# Values of lattice parameter c, density and formation energy for crystals of the NiAs type that contain tin

The lattice parameter c, density and formation energy shown here for 11 crystals of the NiAs type that contain tin come from PBE calculations run in VASP. The mean atomic mass column comes straight from the chemical formula, not from the calculations.

| crystal | c (Å) | density (g/cm³) | mean atomic mass (u) | formation energy (eV/atom) |
|---|---|---|---|---|
| SiSn | 7.0988 | 5.33 | 73.4 | 0.402 |
| GaSn | 5.9380 | 6.25 | 94.2 | 0.064 |
| GeSn | 6.9007 | 6.31 | 95.7 | 0.190 |
| InSn | 6.3855 | 6.42 | 116.8 | 0.103 |
| SnSb | 7.5266 | 6.66 | 120.2 | 0.026 |
| CuSn | 5.0697 | 7.81 | 91.1 | -0.029 |
| SnBi | 7.7824 | 8.33 | 163.8 | 0.077 |
| RhSn | 5.7756 | 9.41 | 110.8 | -0.445 |
| AuSn | 5.6587 | 10.98 | 157.8 | -0.186 |
| PtSn | 5.5118 | 12.47 | 156.9 | -0.568 |
| IrSn | 5.6560 | 12.95 | 155.5 | -0.216 |

The density and the formation energy mostly move in opposite directions, so a higher density usually means a lower formation energy. Not every pair fits. The density of InSn is higher than that of GaSn (6.42 g/cm³ against 6.25 g/cm³), and still the formation energy of InSn is higher (0.103 eV/atom against 0.064 eV/atom). At 0.402 eV/atom, the formation energy of SiSn is the highest formation energy here. The lowest formation energy is that of PtSn, at -0.568 eV/atom.